The table below lists the maximum gap near the Fermi level and maximum atomic spin moment of 7 point defects in crystals that contain cadmium, all calculated with LAK in VASP. These runs used structures relaxed previously with PBEsol.

| crystal | crystal structure | defect | max. gap near the Fermi level (eV) | max. spin moment of an atom (μB) |
|---|---|---|---|---|
| Cr2CdS4 | spinel | 25% Co | 1.23 | 3.0 |
| GaInCdO4 | R3m | In vacancy, cell of 27 atoms | 1.33 | 0.5 |
| Zn3Cd2Te5 | I-4m2 | 20% I | 0.78 | 0.2 |
| Cd2SeS | P-4m2 | 25% Mn | 1.40 | 4.4 |
| MgZnCd2O4 | R3m | Cd vacancy (site 2 of 2), cell of 31 atoms | 0.82 | 0.4 |
| ZnCdW2O8 | P2 | W vacancy (6-fold site), cell of 23 atoms | 1.53 | 1.1 |
| ScInCdO4 | R3m | Cl-doped, cell of 28 atoms | 1.76 | 0.2 |

Maximum gap near the Fermi level runs from 0.78 eV for Zn3Cd2Te5 with 20% I up to 1.76 eV for Cl-doped ScInCdO4. No obvious pattern links the maximum atomic spin moment of these crystals to their maximum gap near the Fermi level. The 3 crystals that contain zinc have a mean maximum gap near the Fermi level of 1.04 eV, against 1.43 eV for the others.